## Calculated maximum shift of a host atom, defect formation energy and outward shift of the neighbours of phosphorus vacancies in crystals that contain phosphorus

The table lists the calculated maximum shift of a host atom, defect formation energy and outward shift of the neighbours of 6 phosphorus vacancies in crystals that contain phosphorus. All values were obtained with PET-OMat-S+D3(BJ) in UPET.

| crystal | crystal structure | defect | max. shift of a host atom (Å) | defect formation energy (eV) | mean outward shift of neighbours (Å) |
|---|---|---|---|---|---|
| Al2AsP | R3m | P vacancy, cell of 27 atoms | 0.45 | 4.025 | -0.154 |
| GaP | wurtzite | P vacancy, −1.5% biaxial strain in the (0001) plane, cell of 35 atoms | 0.19 | 3.215 | -0.167 |
| Ga5As3P2 | Imm2 | P vacancy, cell of 29 atoms | 0.54 | 3.115 | -0.205 |
| CuP2 | P2_1/c | P vacancy (4-fold site), cell of 23 atoms | 0.41 | 2.296 | -0.082 |
| GaIn4P5 | R3m | P vacancy (site 1 of 5), cell of 29 atoms | 0.26 | 2.039 | -0.250 |
| AlGa2In2P5 | R3m | P vacancy (next to 1 Al and 3 In), cell of 29 atoms | 0.36 | 1.923 | -0.261 |

The defect formation energy ranges from 1.923 eV for the P vacancy in AlGa2In2P5 to 4.025 eV for the P vacancy in Al2AsP. Where the outward shift of the neighbours is larger, the defect formation energy is mostly higher too. Counter to this tendency, the defect formation energy of the P vacancy in CuP2 (2.296 eV) is lower than that of the P vacancy in GaP (3.215 eV), even though the outward shift of the neighbours of the P vacancy in CuP2 is larger (-0.082 Å vs -0.167 Å). All defects were treated as neutral. Their energies are given for exchange of atoms with the pure elements.